The table lists the volume per atom and density of 11 crystals of two elements, calculated with vdW-DF-cx in VASP. Unlike the other columns, the mean atomic mass is taken from the formula, not from the calculations.

| crystal | structure | volume per atom (Å³) | mean atomic mass (u) | density (g/cm³) |
|---|---|---|---|---|
| Au2Pb | cubic Laves | 21.13 | 200 | 15.7 |
| Hf2N | P-6m2 | 15.52 | 124 | 13.2 |
| In2Au | antifluorite | 23.78 | 142 | 9.9 |
| SnSe2 | CdI2 type | 25.74 | 92 | 5.9 |
| FeI2 | CdI2 type | 29.68 | 103 | 5.8 |
| BaO2 | I4/mmm | 16.59 | 56 | 5.7 |
| GeH | P-3m1 | 17.82 | 37 | 3.4 |
| CaF2 | P4/mmm | 13.66 | 26 | 3.2 |
| SiO2 | P6_422 | 13.88 | 20 | 2.4 |
| BN | R3m | 8.69 | 12 | 2.4 |
| BN | Fmm2 | 8.86 | 12 | 2.3 |

On the whole, a larger volume per atom goes with a higher mean atomic mass. The tendency does not hold for FeI2 and Au2Pb. Although FeI2 has a larger volume per atom (29.68 Å³, compared with 21.13 Å³), its mean atomic mass is lower: 103 u against 200 u. Of the crystals in the table, FeI2 has the largest volume per atom, 29.68 Å³, and BN (R3m) the smallest volume per atom, 8.69 Å³. Among the crystals, 3 contain nitrogen. Their volumes per atom average 11.02 Å³, those of the others 20.29 Å³.